**Table of minimum direct gaps for crystals that contain oxygen**

The table lists the minimum direct gaps of 9 crystals that contain oxygen, calculated with rSCAN in GPAW 26.7.0. The crystal structures were relaxed beforehand with a different method, PBE. The column for mean atomic mass follows directly from each formula and involves no calculation of the crystal.

```
crystal	structure	mean atomic mass (u)	minimum direct gap (eV)
ZrGeSn2O8	I-4	44.11	2.549
Ga2CoO4	spinel	37.48	1.470
La2O3	P-3m1	65.16	4.330
MgZnAl4O8	F-43m	23.26	4.989
CsLiTa2O6	R3m	59.77	3.349
ZrTiPb2O6	P4mm	64.95	3.297
LaLuO3	P3m1	72.38	4.868
CsClO4	F-43m	38.73	6.070
BaNa2MgP2O8	P-3	28.40	6.017
```

For these crystals, the minimum direct gap is not a useful indicator of the mean atomic mass. The minimum direct gap is largest for CsClO4, at 6.070 eV, and smallest for Ga2CoO4, at 1.470 eV.